### Calculated values of outward shift of the neighbours and defect formation energy across molybdenum vacancies

The table below lists the calculated outward shift of the neighbours and defect formation energy of 13 molybdenum vacancies. All values were obtained with PBEsol in the unnamed code.

```
crystal,crystal structure,defect,mean outward shift of neighbours (Å),defect formation energy (eV)
ZrHfWMo3,R3m,"Mo vacancy, cell of 23 atoms",-0.111,3.64
Ti2MoSi2,P4/mbm,"Mo vacancy, cell of 39 atoms",-0.063,3.01
MoB4,Immm,"Mo vacancy, cell of 39 atoms",-0.060,4.24
Ti2MoSi6,C222,"Mo vacancy, cell of 35 atoms",-0.045,4.10
BaMo6S8,R-3,"Mo vacancy, cell of 29 atoms",-0.043,2.70
Ru7Mo,Cmm2,"Mo vacancy, cell of 31 atoms",-0.025,3.20
Ta4WMo5,P4/mmm,"Mo vacancy (site 1 of 3), cell of 39 atoms",-0.021,3.50
W7Mo,C2/m,"Mo vacancy, cell of 31 atoms",-0.019,3.39
WMo7N8,Pmm2,"Mo vacancy (site 5 of 5), cell of 31 atoms",0.004,0.24
MoTe4Br,–,"Mo vacancy, sheet, cell of 35 atoms",0.013,2.40
CrMo3N4,P-6m2,"Mo vacancy (site 1 of 2), cell of 31 atoms",0.025,1.61
TaMoN2,P-6,"Mo vacancy (site 2 of 3), cell of 35 atoms",0.062,-0.59
Ba2MoO4,I4/mmm,"Mo vacancy, cell of 34 atoms",0.216,1.42
```

Crystals with a larger outward shift of the neighbours tend to have a lower defect formation energy. Compare the Mo vacancy in Ta4WMo5 with the Mo vacancy in Ti2MoSi2. The outward shift of the neighbours is larger for the Mo vacancy in Ta4WMo5 (−0.021 Å against −0.063 Å), but the defect formation energy of the Mo vacancy in Ta4WMo5 is higher (3.50 eV against 3.01 eV). The outward shift of the neighbours ranges from −0.111 Å for the Mo vacancy in ZrHfWMo3 up to 0.216 Å for the Mo vacancy in Ba2MoO4.

The defect energies are for neutral defects, where atoms are exchanged with the pure elements.